### Crystals that contain oxygen, band gaps

For 9 crystals that contain oxygen, we calculated the band gaps with HSE03, using the unnamed plane-wave code. The results are collected in the following table. Before these calculations, all structures were relaxed with PBEsol. Unlike the other columns, the mean atomic mass is simply worked out from the formula. Not all of these crystals may be possible to make, and calculations of this kind can't tell us which. Some exist only on paper.

```
crystal	mean atomic mass (u)	band gap (eV)
Ca2TiVO6 (P4/mmm)	27.50	0.000
BaTiTeO2 (I4mm)	68.96	0.000
TiTaO4 (Cmmm)	48.80	0.000
Nb2VWO8 (Cmm2)	45.72	0.000
CdO (rock salt)	64.20	0.703
PbTiO3 (cubic perovskite)	60.61	2.500
SiGeSn2O8 (P-1)	38.84	3.183
ZnAl2O4 (spinel)	26.19	5.705
HfO2 (P4_2/nmc)	70.16	6.075
```

The band gap does not follow the mean atomic mass in any clear way in this set. Splitting the table helps here: the 4 crystals that contain titanium have an average band gap of 0.625 eV, the other crystals one of 3.133 eV.